## Comparing density of states near the Fermi level and mean nearest-neighbour distance across crystals of space group P6_3/mmc

For this part of the report we calculated the density of states near the Fermi level and mean nearest-neighbour distance of 19 crystals of space group P6_3/mmc using PBEsol in VASP, and the results are collected in the table.

```json
[
  {"crystal": "ScAs", "DOS within 0.2 eV of the Fermi level (states/eV per atom)": 0.07, "mean nearest-neighbour distance (Å)": 2.659},
  {"crystal": "Zr2S", "DOS within 0.2 eV of the Fermi level (states/eV per atom)": 0.43, "mean nearest-neighbour distance (Å)": 2.615},
  {"crystal": "InSn2N", "DOS within 0.2 eV of the Fermi level (states/eV per atom)": 0.36, "mean nearest-neighbour distance (Å)": 2.624},
  {"crystal": "Li2Pt", "DOS within 0.2 eV of the Fermi level (states/eV per atom)": 0.15, "mean nearest-neighbour distance (Å)": 2.476},
  {"crystal": "VRu3", "DOS within 0.2 eV of the Fermi level (states/eV per atom)": 1.36, "mean nearest-neighbour distance (Å)": 2.606},
  {"crystal": "Hf2ZnC", "DOS within 0.2 eV of the Fermi level (states/eV per atom)": 0.62, "mean nearest-neighbour distance (Å)": 2.420},
  {"crystal": "Zr2Al", "DOS within 0.2 eV of the Fermi level (states/eV per atom)": 0.92, "mean nearest-neighbour distance (Å)": 2.848},
  {"crystal": "Zr2MoC", "DOS within 0.2 eV of the Fermi level (states/eV per atom)": 0.97, "mean nearest-neighbour distance (Å)": 2.442},
  {"crystal": "ZrP", "DOS within 0.2 eV of the Fermi level (states/eV per atom)": 0.28, "mean nearest-neighbour distance (Å)": 2.596},
  {"crystal": "Ba3Sr", "DOS within 0.2 eV of the Fermi level (states/eV per atom)": 1.60, "mean nearest-neighbour distance (Å)": 4.310},
  {"crystal": "PdGe", "DOS within 0.2 eV of the Fermi level (states/eV per atom)": 0.56, "mean nearest-neighbour distance (Å)": 2.454},
  {"crystal": "Sc2InC", "DOS within 0.2 eV of the Fermi level (states/eV per atom)": 0.56, "mean nearest-neighbour distance (Å)": 2.505},
  {"crystal": "InCu3", "DOS within 0.2 eV of the Fermi level (states/eV per atom)": 0.31, "mean nearest-neighbour distance (Å)": 2.589},
  {"crystal": "Ta2CS", "DOS within 0.2 eV of the Fermi level (states/eV per atom)": 0.36, "mean nearest-neighbour distance (Å)": 2.286},
  {"crystal": "Ag3As", "DOS within 0.2 eV of the Fermi level (states/eV per atom)": 0.23, "mean nearest-neighbour distance (Å)": 2.635},
  {"crystal": "Au2Si", "DOS within 0.2 eV of the Fermi level (states/eV per atom)": 0.29, "mean nearest-neighbour distance (Å)": 2.685},
  {"crystal": "ZnPb3", "DOS within 0.2 eV of the Fermi level (states/eV per atom)": 0.49, "mean nearest-neighbour distance (Å)": 3.291},
  {"crystal": "CoNiGe", "DOS within 0.2 eV of the Fermi level (states/eV per atom)": 0.81, "mean nearest-neighbour distance (Å)": 2.353},
  {"crystal": "Nb2AlC", "DOS within 0.2 eV of the Fermi level (states/eV per atom)": 0.40, "mean nearest-neighbour distance (Å)": 2.340}
]
```

The mean nearest-neighbour distance ranges from 2.286 Å for Ta2CS up to 4.310 Å for Ba3Sr. Comparing the mean nearest-neighbour distance with the density of states near the Fermi level does not show a clear pattern for these crystals.